Results for volume per atom and maximum atomic spin moment of crystals that contain cobalt

Below, 18 crystals that contain cobalt are listed together with their volume per atom and maximum atomic spin moment, which were obtained from PBE calculations in GPAW 26.7.0.

```
crystal      structure  volume per atom (Å³)  max. spin moment of an atom (μB)
AlCo         CsCl type                11.662                              0.00
FeCo3Te8           R-3                20.804                              0.59
Ti2FeCo        Heusler                13.120                              0.84
AlCo2Ir         P4/mmm                12.306                              1.10
CoRuB             Fmmm                10.112                              1.30
CoW7             Im-3m                15.601                              1.39
Co4Ir             C2/m                11.812                              1.71
Co2NiAg           P4mm                12.666                              1.76
Co9RhIr2         P-62m                12.095                              1.79
LaCoTeO2          Pmm2                19.173                              2.00
Co2WMoO8            P2                10.945                              2.51
Ba2CoMoO6        Fm-3m                13.408                              2.59
CoF2          P4_2/mnm                12.034                              2.59
MnFe3Co2        P4/mmm                11.503                              2.81
FeCoPt            I4mm                13.075                              2.83
FeCoNiPt          Pmmm                12.486                              2.88
Fe2CoNi2Pt5       P4mm                13.688                              2.94
MnCoS2            R-3m                14.671                              3.91
```

The values show no evident connection between the maximum atomic spin moment and the volume per atom. The smallest maximum atomic spin moment was calculated for AlCo and the largest for MnCoS2, with values of 0.00 μB and 3.91 μB respectively.